The lattice parameter b and lattice parameter a of 6 crystals of space group I2_12_12_1 that contain arsenic were calculated with mBEEF. The program was VASP 6.6.1. The results are in the table. The mean atomic mass does not come from the calculations. It is found from the formula alone.

```json
[
  {"crystal": "MgSiAsP", "mean atomic mass (u)": 39.6, "b (Å)": 5.822, "a (Å)": 5.74},
  {"crystal": "MgSiSbAs", "mean atomic mass (u)": 62.3, "b (Å)": 6.186, "a (Å)": 6.05},
  {"crystal": "CdSiAsP", "mean atomic mass (u)": 61.6, "b (Å)": 5.838, "a (Å)": 5.75},
  {"crystal": "CdSiSbAs", "mean atomic mass (u)": 84.3, "b (Å)": 6.180, "a (Å)": 6.05},
  {"crystal": "CaSiAsP", "mean atomic mass (u)": 43.5, "b (Å)": 6.698, "a (Å)": 6.68},
  {"crystal": "ZnSiAsP", "mean atomic mass (u)": 49.8, "b (Å)": 5.501, "a (Å)": 5.47}
]
```

CaSiAsP has the largest lattice parameter a in the table, 6.68 Å. The smallest lattice parameter a belongs to ZnSiAsP, with 5.47 Å. Sort the crystals by lattice parameter b. The lattice parameter a then mostly grows as well. So a larger lattice parameter b tends to mean a larger lattice parameter a.